**The transverse speed of sound, bulk modulus, shear modulus and minimum direct gap of crystals of 5 elements**

Calculated with PBE in the unnamed code, the transverse speed of sound, bulk modulus, shear modulus and minimum direct gap of 7 crystals of 5 elements are set out below.

| crystal | transverse speed of sound (km/s) | bulk modulus (GPa) | shear modulus (GPa) | minimum direct gap (eV) |
|---|---|---|---|---|
| ZrHfSiGeO8 (I-4) | 3.7 | 215 | 89.4 | 4.196 |
| LuScAlBiO6 (R3) | 3.0 | 147 | 67.3 | 2.668 |
| BaSrHfTiO6 (Pmm2) | 3.5 | 134 | 82.2 | 2.600 |
| BaSrHfTiO6 (F-43m) | 3.8 | 162 | 97.5 | 2.482 |
| Mg3Zn3TeSe3S2 (P31m) | 2.3 | 51 | 19.9 | 1.634 |
| Zn4SiGeSn2O12 (R3) | 3.7 | 188 | 87.8 | 1.487 |
| Sc8Al2GaInN12 (P-1) | 5.1 | 200 | 126.3 | 0.807 |

Of the crystals listed, ZrHfSiGeO8 has the highest bulk modulus (215 GPa) and Mg3Zn3TeSe3S2 the lowest bulk modulus (51 GPa). Where the bulk modulus is higher, the shear modulus is generally higher too. Compare ZrHfSiGeO8 with BaSrHfTiO6 (F-43m): the bulk modulus is 215 GPa for ZrHfSiGeO8 and 162 GPa for BaSrHfTiO6 (F-43m), so higher for ZrHfSiGeO8, whereas the shear modulus of ZrHfSiGeO8, 89.4 GPa, is lower than that of BaSrHfTiO6 (F-43m), 97.5 GPa.

Calculations of this kind do not show whether all of these crystals can be made, and some of them exist only on paper.